## Crystals of space group Pnma: formation energy and band gap

Using Quantum ESPRESSO 7.5 at the PBE level, we calculated the formation energy and band gap of 14 crystals of space group Pnma. The values are listed below. The mean atomic mass is not a result of the calculations. It follows directly from the chemical formula.

```
crystal   mean atomic mass (u)  formation energy (eV/atom)  band gap (eV)
LaInO3                      60                     -2.4679            2.7
VO2                         28                     -2.3880            0.0
CdAl2O4                     33                     -2.3125            2.4
LiNbGeO5                    32                     -2.2244            3.6
LaTeBr                     115                     -1.8172            0.7
MgTiN2                      25                     -1.3077            0.6
CsI3                       128                     -1.0017            1.9
ZrSi                        60                     -0.9480            0.0
ScNiSi                      44                     -0.8827            0.0
ZrAs2                       80                     -0.8551            0.0
HfSi                       103                     -0.8118            0.0
MnNiP                       48                     -0.5648            0.0
PdSi                        67                     -0.5247            0.0
GaAu                       133                     -0.2381            0.0
```

GaAu has the highest formation energy in the table, at -0.2381 eV/atom, whereas the lowest formation energy belongs to LaInO3, at -2.4679 eV/atom. The band gap and the formation energy broadly move in opposite directions. A crystal with a larger band gap will usually have a lower formation energy, though not always.

CsI3 and VO2 go against this tendency. The band gap is larger for CsI3 (1.9 eV) than for VO2 (0.0 eV), whereas the formation energy of CsI3, -1.0017 eV/atom, is higher than that of VO2, -2.3880 eV/atom. For the 4 crystals that contain oxygen, the mean formation energy comes to -2.3482 eV/atom. For all other crystals it is -0.8952 eV/atom.